### Computed density and volume per atom for crystals of space group P-3m1

Below are 7 crystals of space group P-3m1 with their density and volume per atom, calculated with LDA using GPAW. The mean atomic mass is not a calculated result. It follows from the formula.

```
crystal   mean atomic mass (u)  density (g/cm³)  volume per atom (Å³)
Cs2PtC2                   97.0            5.997                  26.9
LiVS2                     30.5            3.655                  13.9
Lu2Mg3Sc                  78.0            5.633                  23.0
Y3In2Ag                  100.7            6.992                  23.9
Li2SnO2                   32.9            4.913                  11.1
SrCd2As2                  92.5            6.373                  24.1
YAl2Si2                   39.8            3.446                  19.2
```

The mean atomic mass mostly goes up with the volume per atom. The tendency does not hold for Cs2PtC2 and Y3In2Ag. With 26.9 Å³, Cs2PtC2 has a larger volume per atom than Y3In2Ag (23.9 Å³), while its mean atomic mass, 97.0 u, is lower than that of Y3In2Ag (100.7 u). The volume per atom is largest for Cs2PtC2 (26.9 Å³) and smallest for Li2SnO2 (11.1 Å³).